### Defect formation energy and maximum shift of a host atom across hydrogen interstitials

This table lists 8 hydrogen interstitials. For each one it gives the defect formation energy and maximum shift of a host atom. All values were calculated with PBEsol in CP2K.

| crystal | crystal structure | defect | defect formation energy (eV) | max. shift of a host atom (Å) |
|---|---|---|---|---|
| PbClF | P4/nmm | H interstitial, cell of 25 atoms | 2.469 | 0.473 |
| TiIrO4 | Cmmm | H interstitial, cell of 25 atoms | −0.361 | 0.233 |
| In2Ni | antifluorite | H interstitial, cell of 25 atoms | 0.258 | 0.093 |
| Si2GeSn | P3m1 | H interstitial, cell of 33 atoms | 0.779 | 0.835 |
| RuO2 | P4_2/mnm | H interstitial, cell of 25 atoms | −0.204 | 0.267 |
| Sr3P2 | P-3m1 | H interstitial, cell of 31 atoms | 0.558 | 0.347 |
| Si3Ge | Imm2 | H interstitial, +1% biaxial strain in the (010) plane, cell of 33 atoms | 1.240 | 0.436 |
| Ge | diamond | H interstitial, cell of 33 atoms | 1.366 | 0.442 |

For the maximum shift of a host atom, the two ends are the H interstitial in Si2GeSn at 0.835 Å and the H interstitial in In2Ni at 0.093 Å. Now compare the defect formation energy with the maximum shift of a host atom. A higher defect formation energy mostly comes with a larger maximum shift of a host atom. The trend isn't perfect. Compare the H interstitial in Ge with the H interstitial in Si2GeSn. Defect formation energy: 1.366 eV and 0.779 eV. Maximum shift of a host atom: 0.442 Å and 0.835 Å. So the H interstitial in Ge has the higher defect formation energy, but its maximum shift of a host atom is smaller. Now group them. Crystals that contain germanium: 3 of them, mean maximum shift of a host atom 0.571 Å. All the others: mean maximum shift of a host atom 0.283 Å. A note on the defects. They are neutral. The energies refer to exchange of atoms with the pure elements.